For this part of the report we calculated the change in volume per atom and distance to the site's neighbours of 19 point defects in crystals that contain silicon using GFN1-xTB in tblite, and the results are collected in the table.

```
crystal,crystal structure,defect,change in volume (%),mean distance to neighbours (Å)
CoSi2,fluorite,12.5% Pd,2.5,2.4942
SiGeSn2,P-4m2,25% Sb,2.1,2.8102
SiC,P6_3mc,"P-doped, −1.6% biaxial strain in the (0001) plane, cell of 32 atoms",2.0,2.1893
NiSi,Pmmn,"6.25% Zn, +0.75% biaxial strain in the (001) plane",1.6,2.6482
Si5Ge8Sn3,Pmm2,"Sb-doped, cell of 32 atoms",1.4,2.6546
Co3Si,P6_3/mmc,"Ni-doped, cell of 24 atoms",0.5,2.4667
SiGe,P2_1/m,"6.25% Ga, −1.2% biaxial strain in the (001) plane",0.4,2.4887
SiGe3,P-4m2,"In-doped, cell of 32 atoms",0.4,2.6918
Si,P6_3/mmc,"P-doped, −1.5% biaxial strain in the (0001) plane, cell of 36 atoms",-0.2,2.3633
Si6Ge5Sn,Cm,"As-doped, cell of 24 atoms",-0.3,2.5523
SiGe2Sn,Pm,8.33% As,-0.4,2.5511
Si7Ge,P-4m2,"P-doped, −3% biaxial strain in the (001) plane, cell of 32 atoms",-0.4,2.3818
Si3Ge4Sn,Pmm2,6.25% As,-0.7,2.5500
SiGeSn,P-3m1,12.5% P,-0.7,2.4558
Si4SnC5,R3m,6.25% P,-0.8,1.8922
Si7Sn,I-42m,"As-doped, cell of 32 atoms",-1.4,2.5304
SiGe4Sn,P3m1,"In-doped, cell of 24 atoms",-1.5,2.6742
Si3Ge,R3m,"25% As, +4.5% biaxial strain in the (0001) plane",-1.5,2.5271
Si2GeSn,P-4m2,25% Al,-2.7,2.5266
```

Looking at the distance to the site's neighbours, the two ends are SiGeSn2 with 25% Sb (2.8102 Å) and Si4SnC5 with 6.25% P (1.8922 Å). The distance to the site's neighbours and the change in volume per atom do not seem to be connected in any clear way here. If we only looked at the distance to the site's neighbours, NiSi with 6.25% Zn and In-doped SiGe4Sn would seem alike (2.6482 Å and 2.6742 Å), but the change in volume per atom separates them clearly (1.6 % against -1.5 %). The 12 crystals that contain germanium have a mean distance to the site's neighbours of 2.5720 Å, compared with 2.3692 Å for the others.